# Calculated values of maximum shift of a host atom, outward shift of the neighbours and defect formation energy, point defects in crystals that contain oxygen

This table collects calculated maximum shift of a host atom, outward shift of the neighbours and defect formation energy for 7 point defects in crystals that contain oxygen. The calculations used SevenNet-0 and were carried out in SevenNet.

| crystal | crystal structure | defect | max. shift of a host atom (Å) | mean outward shift of neighbours (Å) | defect formation energy (eV) |
|---|---|---|---|---|---|
| TaNbO5 | Pmc2_1 | O vacancy (next to 1 Nb and 1 Ta), cell of 27 atoms | 0.472 | 0.450 | 4.348 |
| MgZn2O3 | I-4m2 | Zn vacancy, cell of 29 atoms | 0.304 | 0.287 | 5.562 |
| ZrHfO4 | P-4m2 | Zr vacancy, +1% biaxial strain in the (001) plane, cell of 23 atoms | 0.357 | 0.332 | 15.322 |
| ScZrTaO6 | P4_2nm | Zr-on-Ta antisite, cell of 36 atoms | 0.122 | 0.099 | 0.838 |
| Li2TaNbO6 | R3 | Nb-on-Li antisite (site 1 of 2), cell of 40 atoms | 0.181 | 0.025 | 2.244 |
| AlGaO3 | R32 | O vacancy (site 2 of 2), cell of 39 atoms | 0.254 | 0.024 | 6.413 |
| ZrHf3O8 | Pmm2 | Zr-on-Hf antisite (site 1 of 2), cell of 24 atoms | 0.050 | 0.039 | 0.594 |

The O vacancy in TaNbO5 shows the largest maximum shift of a host atom in the table (0.472 Å). The smallest maximum shift of a host atom belongs to the Zr-on-Hf antisite in ZrHf3O8 (0.050 Å). In general, a larger maximum shift of a host atom goes with a higher defect formation energy in this table. One exception is the O vacancy in TaNbO5 compared with the O vacancy in AlGaO3. Its maximum shift of a host atom of 0.472 Å exceeds the 0.254 Å of the O vacancy in AlGaO3, while its defect formation energy of 4.348 eV is lower than the 6.413 eV of the O vacancy in AlGaO3. Of the crystals listed, 3 contain zirconium. Their mean maximum shift of a host atom is 0.176 Å, while the others average 0.303 Å. For the energies below, the defects are neutral and the pure elements serve as the source and sink of atoms.